The net spin moment per atom and volume per atom reported here for 7 crystals of space group R-3m are calculated values. I obtained them with PBE+U, as implemented in VASP 6.6.1, and list them in the table.

| crystal | net moment per atom (μB) | volume per atom (Å³) |
|---|---|---|
| GdNb6Sn4Pb | 0.583 | 21.48 |
| Rb2LiFeF6 | 0.500 | 15.10 |
| Gd2Co15Ni2 | 0.470 | 12.76 |
| Cs4Mn3NiF12 | 0.350 | 17.85 |
| Na3MnCo3O8 | 0.200 | 10.36 |
| Rb2Ni3CuF12 | 0.167 | 14.91 |
| NiOs2O6 | 0.141 | 12.68 |

As a rule, though not without exception, a crystal with a larger net spin moment per atom also has a larger volume per atom here. I find a departure from this tendency in Rb2LiFeF6 and Cs4Mn3NiF12. The net spin moment per atom is 0.500 μB for Rb2LiFeF6 and 0.350 μB for Cs4Mn3NiF12, so it is larger for Rb2LiFeF6, yet the volume per atom of Rb2LiFeF6, 15.10 Å³, is smaller than the 17.85 Å³ of Cs4Mn3NiF12. The net spin moment per atom ranges from 0.141 μB for NiOs2O6 to 0.583 μB for GdNb6Sn4Pb.